# Defect formation energy, maximum shift of a host atom and outward shift of the neighbours across niobium vacancies

Below are defect formation energy, maximum shift of a host atom and outward shift of the neighbours of 16 niobium vacancies. None of the values is measured. They were computed in GPAW 26.7.0 with PBEsol.

| crystal | crystal structure | defect | defect formation energy (eV) | max. shift of a host atom (Å) | mean outward shift of neighbours (Å) |
|---|---|---|---|---|---|
| ScNbSi4 | I4/mmm | Nb vacancy, cell of 23 atoms | 2.15 | 0.034 | −0.03 |
| NbC | rock salt | Nb vacancy, cell of 31 atoms | 5.24 | 0.056 | 0.01 |
| NbCu2 | cubic Laves | Nb vacancy, cell of 23 atoms | 2.05 | 0.067 | −0.01 |
| NbSiAs | P4/nmm | Nb vacancy, cell of 23 atoms | 3.89 | 0.076 | −0.03 |
| Nb2AsC | P6_3/mmc | Nb vacancy, cell of 31 atoms | 3.47 | 0.080 | −0.02 |
| NbSi2 | I4/mmm | Nb vacancy, cell of 26 atoms | 3.09 | 0.087 | 0.03 |
| TaNb3C4 | P-6m2 | Nb vacancy (site 1 of 2), cell of 31 atoms | 5.19 | 0.099 | 0.05 |
| Ta2NbC3 | P-3m1 | Nb vacancy, cell of 23 atoms | 4.82 | 0.102 | 0.03 |
| NbAl3 | I4/mmm | Nb vacancy, cell of 35 atoms | 2.64 | 0.129 | −0.03 |
| NbWC2 | P-6m2 | Nb vacancy, cell of 31 atoms | 4.42 | 0.136 | 0.01 |
| Nb3Ga2 | P4/mbm | Nb vacancy (4-fold site), cell of 29 atoms | 3.04 | 0.139 | −0.13 |
| Nb2AsP | Cm | Nb vacancy (site 4 of 4), cell of 23 atoms | 4.18 | 0.145 | −0.05 |
| Nb3Rh | Pm-3n | Nb vacancy, cell of 31 atoms | 2.65 | 0.168 | −0.03 |
| TaNbC2 | P-6m2 | Nb vacancy, cell of 35 atoms | 4.58 | 0.185 | 0.17 |
| NbMoGe4 | Pmc2_1 | Nb vacancy, cell of 23 atoms | 3.17 | 0.297 | −0.02 |
| TaNbTe8 | P422 | Nb vacancy, cell of 39 atoms | 2.26 | 0.337 | −0.15 |

At the top of the maximum shift of a host atom range is the Nb vacancy in TaNbTe8, with 0.337 Å. At the bottom is the Nb vacancy in ScNbSi4, with 0.034 Å. In this set, the maximum shift of a host atom does not follow the outward shift of the neighbours in any clear way. The 3 crystals that contain silicon have a mean maximum shift of a host atom of 0.066 Å. The others average 0.149 Å. The defects are neutral. Their energies refer to atoms exchanged with the pure elements.